The ionisation energy and electron affinity of films that contain magnesium

For 8 films that contain magnesium I calculated the ionisation energy and electron affinity with LDA, using SIESTA, and the following table sets out the results. For the structures I relied on a prior relaxation with r2SCAN, a separate method from the one behind these numbers.

| crystal | crystal structure | film | ionisation energy (eV) | electron affinity (eV) |
|---|---|---|---|---|
| MgZn4O5(100) | C2/m | 4.3 Å | 5.241 | 5.154 |
| MgTe(001) | rock salt | 11.9 Å | 5.221 | 4.547 |
| MgS2(11-20) | R-3m | 21.9 Å | 5.169 | 4.280 |
| Mg3HgSe2S2(11-20) | P3m1 | 6.2 Å | 5.906 | 3.704 |
| MgZn4S5(100) | Imm2 | 7.6 Å | 6.343 | 3.524 |
| Mg2Si(311) | antifluorite | 17.2 Å | 3.546 | 3.514 |
| Mg2SeS(110) | P4/mmm | 5.3 Å | 5.801 | 3.082 |
| MgHf2O5(001) | Cmcm | 10.4 Å | 5.608 | 1.818 |

Of the crystals in the table, MgZn4S5(100) has the highest ionisation energy (6.343 eV) and Mg2Si(311) the lowest (3.546 eV). Knowing the ionisation energy of a crystal in this table tells us little about its electron affinity.